Each of the 15 crystals of the Cu3Au type in this table has its maximum zone-centre phonon frequency without LO shift, minimum optical phonon frequency, density and lattice parameter a from a PET-OMat-S calculation run in UPET.

```
crystal  max. phonon at Γ, no LO shift (cm⁻¹)  min. optical phonon at Γ (cm⁻¹)  density (g/cm³)  a (Å)
AlPt3                                     205                             96.2             16.9   3.92
Rh3Ge                                     221                            103.8             11.2   3.84
ScIr3                                     249                            114.3             16.8   3.95
ScIn3                                     175                             83.2              6.9   4.55
CuAg3                                     173                             99.4              9.8   4.03
FeIr3                                     165                            102.5             18.9   3.82
CaBi3                                     127                             48.6              8.9   5.00
TiZn3                                     251                            140.8              6.7   3.92
La3Tl                                      93                             31.2              7.9   5.08
Mg3Mn                                     278                            157.2              2.7   4.29
NbW3                                      228                             83.0             15.7   4.09
Ta3Cu                                     190                            135.2             14.9   4.07
TaZn3                                     212                            135.0             10.3   3.93
Nb3Si                                     272                            193.9              7.5   4.09
Ag3Pt                                     172                            108.0             12.6   4.08
```

A higher maximum zone-centre phonon frequency without LO shift generally goes with a higher minimum optical phonon frequency here, although individual crystals may not follow it. One pair that goes against it is NbW3 and Ag3Pt. Although NbW3 has the higher maximum zone-centre phonon frequency without LO shift, 228 cm⁻¹ compared with 172 cm⁻¹, its minimum optical phonon frequency of 83.0 cm⁻¹ is lower than the 108.0 cm⁻¹ of Ag3Pt.